**Lattice parameter a and band gap for a set of crystals of space group R-3m that contain chlorine**

Using SIESTA at the vdW-DF-C09 level, we obtained the lattice parameter a and band gap of 7 crystals of space group R-3m that contain chlorine, as listed below. Unlike the other columns, the mean atomic mass is obtained from the formula rather than from the calculations.

```
crystal	a (Å)	band gap (eV)	mean atomic mass (u)
MoCl	2.977	0.00	65.7
ScCl	3.447	0.00	40.2
ZrNCl	3.598	1.65	46.9
YCl	3.652	0.00	62.2
CdCl2	3.815	3.44	61.1
GaCl	3.904	1.53	52.6
CaCl2	4.098	4.98	37.0
```

A larger band gap is, for most entries, accompanied by a larger lattice parameter a. One departure from this trend involves ZrNCl and YCl: although the band gap of ZrNCl is larger (1.65 eV versus 0.00 eV), its lattice parameter a, 3.598 Å, is smaller than that of YCl, 3.652 Å.